We calculated density, mean nearest-neighbour distance and density of states near the Fermi level for 11 crystals that contain platinum. The method was r2SCAN and the program was VASP. The results are collected in the table below. The mean atomic mass follows from the formula alone. No calculation of the crystal is needed for it.

```
crystal     structure  density (g/cm³)  mean nearest-neighbour distance (Å)  DOS within 0.2 eV of the Fermi level (states/eV per atom)  mean atomic mass (u)
CoNiPtSi6        Imm2              6.5                                 2.33                                                      0.135                  53.5
Al3CuPd3Pt       P4mm              9.8                                 2.60                                                      0.310                  82.4
Al2PtRh        P4/mmm             10.6                                 2.61                                                      0.383                  88.0
HfNi2PtSi4         Pm              8.7                                 2.35                                                      0.384                  75.4
PtPb2        fluorite             13.1                                 2.93                                                      0.468                 203.2
PtSO           P4/nmm             10.6                                 2.27                                                      0.539                  81.0
CoPtSi       P6_3/mmc             12.7                                 2.41                                                      0.548                  94.0
NiPt             R-3m             15.7                                 2.63                                                      0.635                 126.9
CuPtMo2          P4mm             12.7                                 2.64                                                      0.663                 112.6
FeNi4Pd2Pt       P4mm             11.5                                 2.52                                                      0.960                  87.3
Cu2Pt3          P-3m1             15.9                                 2.50                                                      1.296                 142.5
```

- The mean nearest-neighbour distance is largest for PtPb2 (2.93 Å) and smallest for PtSO (2.27 Å).
- On the whole, a larger mean nearest-neighbour distance goes with a higher mean atomic mass in this table. A few crystals may not follow this.
- Al3CuPd3Pt and CoPtSi go against this tendency. Al3CuPd3Pt has the larger mean nearest-neighbour distance of the two (2.60 Å and 2.41 Å), but its mean atomic mass of 82.4 u is lower than that of CoPtSi, which is 94.0 u.